### Computed effective hole mass, effective electron mass and band gap for crystals that contain yttrium

The table lists the effective hole mass, effective electron mass and band gap of 6 crystals that contain yttrium. All values were calculated with PBE in GPAW. These calculations start from structures relaxed with PBEsol.

| crystal | structure | hole mass (mₑ) | electron mass (mₑ) | band gap (eV) |
|---|---|---|---|---|
| Y3ClO4 | P4/mmm | 1.1 | 0.5 | 1.55 |
| Y2GaN3 | P3m1 | 2.4 | 0.2 | 0.62 |
| YAlIn2N4 | Pm | 1.5 | 0.1 | 0.76 |
| YScAl2N4 | Pmm2 | 0.4 | 0.4 | 0.81 |
| LuYO3 | P-3m1 | 1.2 | 0.8 | 4.13 |
| Y2GaBN4 | P3m1 | 1.3 | 0.2 | 0.63 |

Crystals with a larger effective electron mass mostly have a larger band gap as well. The tendency does not hold for Y2GaN3 and YAlIn2N4. The effective electron mass of Y2GaN3 is 0.2 mₑ, that of YAlIn2N4 is 0.1 mₑ. The band gap of Y2GaN3 is 0.62 eV, that of YAlIn2N4 is 0.76 eV, so it is smaller for Y2GaN3. The largest band gap in the table belongs to LuYO3, at 4.13 eV. The smallest belongs to Y2GaN3, at 0.62 eV.